Table of lattice parameters a for crystals with the cubic perovskite structure

Below are 9 crystals with the cubic perovskite structure. We calculated their lattice parameters a with PET-OMAD-S, using UPET 0.3.1. Note the difference: the mean atomic mass is not computed. It is fixed by the formula.

| crystal | mean atomic mass (u) | a (Å) |
|---|---|---|
| CsHgBr3 | 114.6 | 5.53 |
| RbHgBr3 | 105.2 | 5.51 |
| CsCdBr3 | 97.0 | 5.48 |
| KHgBr3 | 95.9 | 5.50 |
| CsGeBr3 | 89.1 | 5.47 |
| RbBiO3 | 68.5 | 4.25 |
| NaTaO3 | 50.4 | 3.95 |
| CsMgF3 | 42.8 | 4.17 |
| MgSnO3 | 38.2 | 3.99 |

Crystals with a higher mean atomic mass tend to have a larger lattice parameter a as well. Compare CsCdBr3 (mean atomic mass 97.0 u, lattice parameter a 5.48 Å) with KHgBr3 (mean atomic mass 95.9 u, lattice parameter a 5.50 Å). CsCdBr3 has the higher mean atomic mass, yet the smaller lattice parameter a. Take the 5 crystals that contain bromine. On average, their lattice parameter a is 5.50 Å. The other crystals average 4.09 Å.